This table holds 9 oxygen vacancies in crystals that contain oxygen. For each one it gives the defect formation energy and maximum shift of a host atom, as calculated with MACE-MPA-0+D3(BJ) in MACE.

| crystal | crystal structure | defect | defect formation energy (eV) | max. shift of a host atom (Å) |
|---|---|---|---|---|
| Si2GeSnO8 | Cmmm | O vacancy (next to 1 Ge and 2 Si), cell of 23 atoms | 4.569 | 0.8 |
| Ta3NbO10 | Amm2 | O vacancy (site 4 of 6), cell of 27 atoms | 4.577 | 0.9 |
| ZrTi3O8 | Cmmm | O vacancy (site 2 of 3), cell of 23 atoms | 4.627 | 0.4 |
| ZnSiO3 | Imm2 | O vacancy (site 2 of 4), cell of 29 atoms | 4.974 | 0.3 |
| Si3CO8 | C2 | O vacancy (site 2 of 4), cell of 23 atoms | 5.206 | 0.6 |
| Na2O | antifluorite | O vacancy, cell of 47 atoms | 5.446 | 0.2 |
| ZrHf3O8 | Pmm2 | O vacancy (site 5 of 6), cell of 23 atoms | 6.059 | 0.2 |
| La2SeO2 | C2/m | O vacancy, +1% biaxial strain in the (10-10) plane, cell of 29 atoms | 6.593 | 0.2 |
| LuAl3O6 | Cm | O vacancy (site 3 of 6), cell of 29 atoms | 7.883 | 0.3 |

The maximum shift of a host atom and the defect formation energy tend to move in opposite ways. A larger maximum shift of a host atom usually comes with a lower defect formation energy. Among the departures from this tendency is the O vacancy in LuAl3O6. Its maximum shift of a host atom of 0.3 Å exceeds the 0.2 Å of the O vacancy in Na2O, whereas its defect formation energy (7.883 eV) is higher than the 5.446 eV found for the O vacancy in Na2O.